Calculated quantities: mean nearest-neighbour distance, work function and density of states near the Fermi level. Set: 10 films with (100) faces. Method: LDA. Program: CP2K 2026.2.

| crystal | crystal structure | film | mean nearest-neighbour distance (Å) | work function (eV) | DOS within 0.2 eV of the Fermi level (states/eV per atom) |
|---|---|---|---|---|---|
| Al6Ga(100) | C2/m | 14.1 Å | 2.7443 | 4.0 | 0.4 |
| TiAl4(100) | C2/m | 10.9 Å | 2.6752 | 4.5 | 0.5 |
| TiNiSi2(100) | Pmmn | 9.6 Å | 2.3099 | 4.7 | 0.6 |
| CuSe2(100) | Pnnm | 9.9 Å | 2.3770 | 5.1 | 0.6 |
| ZrGa3(100) | – | 10 Å, Ga at the surface | 2.6940 | 4.4 | 0.6 |
| ZrTiSi3Ge(100) | C2 | 6.5 Å | 2.5212 | 4.4 | 0.6 |
| TiSi2(100) | Fddd | 4.7 Å | 2.4250 | 4.1 | 0.6 |
| VO2(100) | – | 11 Å, O at the surface | 1.8248 | 6.1 | 0.6 |
| ZrAl3(100) | I4/mmm | 7.9 Å | 2.7281 | 4.4 | 0.7 |
| ZrGe(100) | NiAs type | 5.6 Å | 2.6570 | 4.2 | 1.1 |

In general, where the mean nearest-neighbour distance is larger, the work function is smaller. Compare TiAl4(100) (mean nearest-neighbour distance 2.6752 Å, work function 4.5 eV) with TiSi2(100) (mean nearest-neighbour distance 2.4250 Å, work function 4.1 eV). Here the crystal with the larger mean nearest-neighbour distance has the larger work function.